**Computed electron affinity, ionisation energy and minimum direct gap of films with (001) faces**

The table below lists 8 films with (001) faces with their electron affinity, ionisation energy and minimum direct gap. All of these values come from HSE06 calculations run in VASP. Before any of this, the structures had already been relaxed with PBE.

\begin{tabular}{lrrrrr}
\hline
crystal & crystal structure & film & electron affinity (eV) & ionisation energy (eV) & minimum direct gap (eV) \\
\hline
MgO(001) & rock salt & 17.0 Å & 1.411 & 6.4 & 4.98 \\
SrCO3(001) & Pnma & 12.7 Å & 0.852 & 5.8 & 4.93 \\
Li2HIO(001) & Pnma & 9.9 Å & 1.758 & 6.5 & 4.74 \\
SiO2(001) & – & 8 Å, Si at the surface & 3.883 & 8.2 & 4.29 \\
Ge(001) & P4\_32\_12 & 7.2 Å, H-capped & 3.472 & 5.5 & 2.11 \\
CdSbS2Cl(001) & Pnma & 6.4 Å & 4.222 & 6.3 & 2.03 \\
PbS(001) & rock salt & 15.0 Å & 3.391 & 4.8 & 1.39 \\
Na2InCuP2(001) & P-4m2 & 21.3 Å & 1.787 & 2.6 & 0.80 \\
\hline
\end{tabular}

The minimum direct gap is largest for MgO(001) (4.98 eV) and smallest for Na2InCuP2(001) (0.80 eV). If you sort by minimum direct gap, the ionisation energy tends to climb along with it. It is a tendency, not a strict rule. Not every pair fits. For MgO(001) the minimum direct gap is 4.98 eV and for SiO2(001) it is 4.29 eV, so MgO(001) is ahead there. Its ionisation energy, however, is lower: 6.4 eV for MgO(001), 8.2 eV for SiO2(001). A quick split helps here: the 4 crystals that contain oxygen come to 4.74 eV in mean minimum direct gap, the others to 1.58 eV.